## Computed minimum direct gap and ionisation energy for films that contain silicon

For 17 films that contain silicon, the table gives minimum direct gap and ionisation energy as calculated with r2SCAN in VASP. The crystal structures were relaxed beforehand with another method, PBEsol.

| crystal | crystal structure | film | minimum direct gap (eV) | ionisation energy (eV) |
|---|---|---|---|---|
| Si2Ge3C(010) | Cm | 7.2 Å | 0.5 | 4.976 |
| SrAl2Si2(10-11) | P-3m1 | 6.5 Å | 0.5 | 3.588 |
| Si2Sn(010) | Imm2 | 18.4 Å, H-capped | 0.7 | 4.553 |
| Si3C(100) | Pmn2_1 | 10.0 Å | 0.9 | 4.992 |
| Si3GeC2(100) | Imm2 | 9.6 Å | 0.9 | 5.504 |
| Si3Ge(11-20) | R3m | 9.7 Å, H-capped | 1.3 | 4.768 |
| MgSiAs2(110) | I-42d | 4.2 Å | 1.5 | 5.585 |
| ZnSiO3(100) | C2/m | 17.6 Å | 2.0 | 6.550 |
| Hf3SiO8(100) | Cmmm | 9.9 Å | 2.3 | 6.705 |
| Si2GeSn(11-20) | P3m1 | 6.1 Å, H-capped | 2.7 | 5.242 |
| Li2CdSiO4(100) | C2/m | 9.6 Å | 2.7 | 3.086 |
| LaNbSi2O8(100) | I-4m2 | 6.9 Å | 3.0 | 7.494 |
| SiC(110) | zinc blende | 4.6 Å, H-capped | 3.3 | 5.449 |
| MgSiN2(010) | Pna2_1 | 12.9 Å | 3.8 | 5.709 |
| SiGeO4(010) | Pmn2_1 | 17.3 Å | 3.8 | 8.808 |
| SiO2(0001) | P3_121 | 5.5 Å | 4.2 | 8.590 |
| ZrSiO4(100) | I-4m2 | 3.7 Å | 4.6 | 7.669 |

The ionisation energy and the minimum direct gap tend to rise together: a crystal whose ionisation energy is higher usually has a larger minimum direct gap. Si3GeC2(100) runs against this: its ionisation energy is higher than that of Li2CdSiO4(100) (5.504 eV against 3.086 eV), yet its minimum direct gap, 0.9 eV, is smaller than the 2.7 eV of Li2CdSiO4(100). A clear contrast appears between Si3GeC2(100) and SiC(110): nearly equal in ionisation energy (5.504 eV, 5.449 eV), they differ in minimum direct gap (0.9 eV, 3.3 eV). On average, the minimum direct gap is 3.2 eV for the 7 crystals that contain oxygen and 1.6 eV for the others.